The table lists substitution energy, change in volume per atom and distance to the site's neighbours for 11 barium-doped crystals. All values are calculated with SevenNet-l3i5 in SevenNet.

```
crystal    crystal structure                                                             defect  substitution energy (eV)  change in volume (%)  mean distance to neighbours (Å)
SrZrB4C4                P4/m                                         Ba-doped, cell of 40 atoms                     1.053                   2.2                             2.96
Ta                       bcc                                         Ba-doped, cell of 32 atoms                     5.274                   1.8                             3.00
SrGa2Te4                Cccm                                         Ba-doped, cell of 28 atoms                    −0.342                   1.7                             3.61
TiN                rock salt                                         Ba-doped, cell of 54 atoms                     8.470                   3.5                             2.39
Sr2TiTaO6             P4/mmm                                         Ba-doped, cell of 40 atoms                     0.170                   0.8                             2.88
YBiO4               I4_1/amd                                         Ba-doped, cell of 24 atoms                     4.627                   7.2                             2.65
CsRbCl2               P4/mmm  Ba-doped, +2% biaxial strain in the (001) plane, cell of 32 atoms                    −2.001                   0.2                             3.33
Hf3N4                  I-43d                                         Ba-doped, cell of 28 atoms                     6.364                  12.7                             2.71
KLaTi2O6              P4/mmm                                         Ba-doped, cell of 40 atoms                     3.572                   1.3                             2.80
NaLiAl2O4               C2/m                                         Ba-doped, cell of 32 atoms                     3.628                  16.5                             2.60
LaYAl2O6                 R32                                         Ba-doped, cell of 40 atoms                     4.415                   1.4                             2.57
```

Distance to the site's neighbours ranges from 2.39 Å for Ba-doped TiN to 3.61 Å for Ba-doped SrGa2Te4. Distance to the site's neighbours tends to fall as substitution energy rises in this table. For Ba-doped Ta the substitution energy is higher than for Ba-doped KLaTi2O6 (5.274 eV, 3.572 eV), but the distance to the site's neighbours is larger (3.00 Å, 2.80 Å). 3 crystals contain strontium. Their mean distance to the site's neighbours is 3.15 Å, that of the others 2.76 Å. The defects are neutral, and their energies refer to atoms exchanged with the pure elements.